## Values of net spin moments per atom in a set of crystals of three elements

The table lists the net spin moments per atom of 10 crystals of three elements, calculated with revPBE in GPAW 26.7.0. The geometries come from a prior relaxation with PBE. The mean atomic mass is taken from the formulas. It is not an output of the calculations.

```
crystal            mean atomic mass (u)  net moment per atom (μB)
Fe3Co3Pt2 (P-4m2)                 91.81                     1.773
Co2AgRh (P3m1)                    82.16                     0.984
CrAgS2 (R3m)                      56.00                     0.750
CrCuS2 (R3m)                      44.92                     0.749
CrAuS2 (R3m)                      78.27                     0.748
Cr2CuS4 (spinel)                  42.25                     0.722
TiMnO4 (Cmmm)                     27.80                     0.500
Sr2CrO4 (I4/mmm)                  41.60                     0.286
CoNiO2 (R-3m)                     37.41                     0.250
VWO4 (Pc)                         49.80                     0.172
```

Across the table, a larger net spin moment per atom and a higher mean atomic mass generally occur together. The trend does not hold for TiMnO4 and VWO4, among others: TiMnO4 has the larger net spin moment per atom of the two (0.500 μB against 0.172 μB) but a lower mean atomic mass (27.80 u against 49.80 u). CrCuS2 and CrAuS2 nearly match in net spin moment per atom (0.749 μB, 0.748 μB) but not in mean atomic mass (44.92 u, 78.27 u).